## Results for crystals of space group P4/mmm that contain fluorine: mean nearest-neighbour distance and band gap

Using VASP 6.6.1 at the PBEsol level, we calculated the mean nearest-neighbour distance and band gap of 8 crystals of space group P4/mmm that contain fluorine. The values are listed below. Note the mean atomic mass column: it comes straight from the formula rather than from the calculations.

| crystal | mean nearest-neighbour distance (Å) | band gap (eV) | mean atomic mass (u) |
|---|---|---|---|
| KNb4O5F | 2.1592 | 0.00 | 46 |
| Na2CaZnF6 | 2.1859 | 3.88 | 27 |
| K2CaZnF6 | 2.2274 | 4.58 | 30 |
| Rb2CaZnF6 | 2.2523 | 4.67 | 39 |
| KAgF3 | 2.3282 | 0.00 | 41 |
| KLiF2 | 2.4564 | 5.64 | 21 |
| KNaF2 | 2.5233 | 5.56 | 25 |
| CsRbPb2F6 | 2.5745 | 2.69 | 75 |

There is a general tendency for the band gap to fall as the mean atomic mass rises: a higher mean atomic mass mostly goes with a smaller band gap. Compare Rb2CaZnF6 with Na2CaZnF6: Rb2CaZnF6 has the higher mean atomic mass (39 u against 27 u) but the larger band gap (4.67 eV against 3.88 eV). The band gap increases steadily along the series Na2CaZnF6 3.88 eV, K2CaZnF6 4.58 eV, Rb2CaZnF6 4.67 eV, in which a single element is replaced by the next one down its group.